# Table of crystals that contain chlorine with maximum atomic spin moment and formation energy

Below are maximum atomic spin moment and formation energy for 6 crystals that contain chlorine. All numbers come from our own PBE+D3(BJ) calculations in the unnamed plane-wave code.

```
crystal            max. spin moment of an atom (μB)  formation energy (eV/atom)
VAsCl (Amm2)                                   1.30                      -0.492
CuCl2 (CdI2 type)                              0.53                      -0.506
CuCl2 (C2/m)                                   0.52                      -0.559
VBrCl (Cm)                                     2.32                      -1.118
Ti2Br3Cl3 (R3)                                 0.77                      -1.568
TiCl3 (R-3)                                    0.76                      -1.716
```

We find no clear link between the formation energy and the maximum atomic spin moment for these crystals. VAsCl has the highest formation energy in the table, at -0.492 eV/atom, and TiCl3 the lowest, at -1.716 eV/atom.